Listed below are 7 films with (010) faces that contain sulfur with their electron affinity, ionisation energy and band gap, as computed with r2SCAN in VASP. These calculations used structures relaxed in advance with PBEsol.

| crystal | crystal structure | film | electron affinity (eV) | ionisation energy (eV) | band gap (eV) |
|---|---|---|---|---|---|
| ZrTiS4(010) | P2_1/m | 5.5 Å | 5.69 | 6.3 | 0.654 |
| Au2S3(010) | Fdd2 | 10.6 Å | 4.91 | 5.4 | 0.454 |
| CuAgS(010) | Cmcm | 13.5 Å | 4.48 | 4.9 | 0.446 |
| Ge5Te4S(010) | Cm | 8.2 Å | 4.00 | 4.8 | 0.777 |
| Sn2TeS(010) | Cm | 8.5 Å | 3.79 | 4.6 | 0.846 |
| Bi2Sb2Te3S3(010) | Cm | 4.1 Å | 3.48 | 5.2 | 1.698 |
| ZnPbS2(010) | Cm | 3.7 Å | 2.79 | 5.7 | 2.941 |

The largest and smallest values of the band gap are those of ZnPbS2(010) (2.941 eV) and CuAgS(010) (0.446 eV). In general, the band gap is smaller where the electron affinity is larger. Contrary to this tendency, the band gap of ZrTiS4(010) (0.654 eV) is larger than that of CuAgS(010) (0.446 eV), even though the electron affinity of ZrTiS4(010) (5.69 eV) is larger than that of CuAgS(010) (4.48 eV).